### Young's modulus and band gap in a set of crystals of space group Pmn2_1

We calculated the Young's modulus and band gap of 12 crystals of space group Pmn2_1 with PBE, using the unnamed plane-wave code. The results are summarized in the table.

| crystal | Young's modulus (GPa) | band gap (eV) |
|---|---|---|
| ZrHfCN | 363.8 | 0.000 |
| NiRuSiSn | 156.9 | 0.000 |
| Ti2NiIrGe2 | 197.6 | 0.000 |
| GaAlP2 | 121.9 | 1.647 |
| Si2SnC | 170.6 | 0.342 |
| ZrTiSi2 | 231.9 | 0.000 |
| GaAlAs2 | 100.1 | 0.941 |
| MgAg2SiS4 | 47.4 | 1.581 |
| LuHO2 | 157.8 | 4.376 |
| GaAlSb2 | 72.7 | 0.452 |
| Li2MgSiS4 | 47.5 | 3.351 |
| Si2GeC | 201.3 | 0.000 |

As a rule, the band gap is smaller where the Young's modulus is higher, though the trend is not strict. The trend does not hold for LuHO2 and GaAlSb2. Although LuHO2 has a higher Young's modulus (157.8 GPa versus 72.7 GPa), its band gap is larger, at 4.376 eV compared with 0.452 eV. A similar Young's modulus does not mean a similar band gap. For MgAg2SiS4 and Li2MgSiS4, the Young's modulus is 47.4 GPa and 47.5 GPa, while the band gap is 1.581 eV and 3.351 eV. Among these crystals, ZrHfCN has the highest Young's modulus (363.8 GPa) and MgAg2SiS4 the lowest (47.4 GPa). The mean Young's modulus is 245.2 GPa among the 3 crystals that contain carbon and 126.0 GPa among those that do not.

As is common for PBE, the calculated band gaps are likely smaller than measured ones.